The table lists elastic constant C33 and shear modulus for 18 crystals that contain titanium. All values were calculated with PET-MAD-S 1.6 in UPET.

\begin{tabular}{lrr}
\hline
crystal & C33 (GPa) & shear modulus (GPa) \\
\hline
TiTaAlRh (P4mm) & 204.7 & 59.2 \\
TiAl2Cu (P3m1) & 209.6 & 36.2 \\
TiCuAgRu (I-4m2) & 222.1 & 44.3 \\
TiMo2 (I4/mmm) & 250.0 & 73.4 \\
HfTiPC (P3m1) & 288.1 & 86.1 \\
TiRuGe (P4/nmm) & 292.8 & 75.5 \\
HfTiN2 (R3m) & 311.7 & 76.8 \\
Ti5W3C4 (R3m) & 356.4 & 61.4 \\
TiNb3WC5 (R3m) & 412.6 & 149.7 \\
Ti4CN2 (I-4m2) & 418.9 & 142.5 \\
Ti4WC2N3 (R3m) & 428.3 & 144.5 \\
TiSi2C3 (P6\_3mc) & 434.9 & 121.9 \\
Ti4MoC5 (R-3m) & 442.4 & 167.9 \\
HfTiN2 (P4/nmm) & 447.5 & 138.9 \\
Hf4TiN5 (I4/mmm) & 469.2 & 131.6 \\
ScTiCN (R3m) & 472.2 & 173.7 \\
TiO2 (rutile) & 477.8 & 117.9 \\
Zr3Hf3TiN7 (I4mm) & 491.8 & 132.4 \\
\hline
\end{tabular}

Where the shear modulus is higher, the elastic constant C33 is mostly higher too. TiNb3WC5 and TiO2 go against this. TiNb3WC5 has the higher shear modulus (149.7 GPa against 117.9 GPa) but the lower elastic constant C33 (412.6 GPa against 477.8 GPa). The mean shear modulus is 134.3 GPa for the 7 crystals that contain nitrogen, and 90.3 GPa for the rest. ScTiCN has the highest shear modulus in the table, 173.7 GPa. TiAl2Cu has the lowest shear modulus, 36.2 GPa.

These calculations do not show whether all of these crystals can be made. Some exist only on paper.